Mean nearest-neighbour distance, formation energy and density of crystals of four elements

Here we present mean nearest-neighbour distance, formation energy and density for 7 crystals of four elements, all calculated with PET-MAD-S 1.6 in UPET.

| crystal | structure | mean nearest-neighbour distance (Å) | formation energy (eV/atom) | density (g/cm³) |
|---|---|---|---|---|
| SrGaSiH | P3m1 | 2.1033 | -0.51 | 4.14 |
| Ge2Sn4Te3Se3 | P2/m | 3.0187 | -0.22 | 6.08 |
| HfTa2Nb3C6 | Cm | 2.2338 | -0.80 | 10.84 |
| V3Cu2TeS6 | P-62m | 2.3257 | -0.79 | 4.95 |
| NaPTeSe | R3m | 2.7753 | -0.34 | 4.44 |
| YAlGaN3 | Cm | 1.9653 | -1.35 | 4.92 |
| TaNb2CN2 | Immm | 2.1782 | -1.01 | 10.20 |

Among these crystals, Ge2Sn4Te3Se3 has the highest formation energy (-0.22 eV/atom) and YAlGaN3 the lowest (-1.35 eV/atom). Crystals with a higher formation energy tend to have a larger mean nearest-neighbour distance as well.

For SrGaSiH and HfTa2Nb3C6 the pattern is reversed: SrGaSiH leads in formation energy (-0.51 eV/atom against -0.80 eV/atom), yet its mean nearest-neighbour distance is smaller (2.1033 Å against 2.2338 Å). The mean formation energy comes to -0.45 eV/atom across the 3 crystals that contain tellurium, and to -0.92 eV/atom across the others.